The 13 sheets that contain hafnium in the table were treated with PBEsol in the unnamed plane-wave code, and their mean nearest-neighbour distance and work function are given as calculated.

| crystal | mean nearest-neighbour distance (Å) | work function (eV) |
|---|---|---|
| HfTiTe4 | 2.78 | 4.818 |
| ZrHfTe2Se2 | 2.73 | 4.960 |
| HfTeSe | 2.72 | 4.810 |
| Zr2Hf2Te4Se3S | 2.68 | 4.976 |
| ZrHfSn2Se8 | 2.67 | 5.742 |
| HfSnSe4 | 2.67 | 5.804 |
| Zr2Hf2Te4SeS3 | 2.65 | 4.982 |
| ZrHfTe2S2 | 2.64 | 4.997 |
| HfNbTe2SeS | 2.62 | 4.758 |
| ZrHfTaSe6 | 2.62 | 4.984 |
| HfPtTe2SeS | 2.57 | 4.564 |
| HfTiSe2S2 | 2.48 | 5.474 |
| HfTiVS6 | 2.39 | 5.760 |

Among these crystals, the work function is largest for HfSnSe4 (5.804 eV) and smallest for HfPtTe2SeS (4.564 eV). No consistent trend links the mean nearest-neighbour distance to the work function here. Averaged over the 8 crystals that contain tellurium, the work function is 4.858 eV, against 5.553 eV for the rest.